Minimum direct gap, mean nearest-neighbour distance and electron affinity of films with (10-10) faces

The minimum direct gap, mean nearest-neighbour distance and electron affinity in this table come from PBEsol calculations in the unnamed plane-wave code and cover 12 films with (10-10) faces.

| crystal | crystal structure | film | minimum direct gap (eV) | mean nearest-neighbour distance (Å) | electron affinity (eV) |
|---|---|---|---|---|---|
| CdS(10-10) | wurtzite | 10.7 Å | 1.434 | 2.47 | 4.5 |
| MgZnO2(10-10) | R-3m | 4.3 Å | 0.943 | 1.89 | 3.2 |
| WTeO6(10-10) | R-3 | 7.3 Å | 1.047 | 1.81 | 6.8 |
| AcN(10-10) | wurtzite | 3.7 Å | 0.625 | 2.39 | 1.8 |
| AlAs(10-10) | wurtzite | 13.9 Å | 1.574 | 2.43 | 4.0 |
| AlInO3(10-10) | P6_3/mmc | 8.5 Å | 1.559 | 1.91 | 4.4 |
| AlInCu2O4(10-10) | P-3m1 | 13.3 Å | 0.785 | 1.88 | 4.5 |
| Al3In3SbAs3P2(10-10) | P31m | 18.6 Å | 0.983 | 2.47 | 4.0 |
| AlGaInAs3(10-10) | – | 7 Å, As at the surface | 0.886 | 2.46 | 4.0 |
| MgTe(10-10) | NiAs type | 18.1 Å | 1.418 | 2.92 | 4.5 |
| PbSnS2(10-10) | R-3m | 8.3 Å | 0.477 | 2.66 | 4.2 |
| MgCd5SeS5(10-10) | P31m | 12.4 Å | 1.790 | 2.47 | 4.3 |

Mean nearest-neighbour distance ranges from 1.81 Å for WTeO6(10-10) up to 2.92 Å for MgTe(10-10). Mean nearest-neighbour distance does not follow minimum direct gap in any obvious way in these data. For AlAs(10-10) the minimum direct gap is 1.574 eV and for AlInO3(10-10) it is 1.559 eV, nearly the same, while the mean nearest-neighbour distance is 2.43 Å for AlAs(10-10) and 1.91 Å for AlInO3(10-10).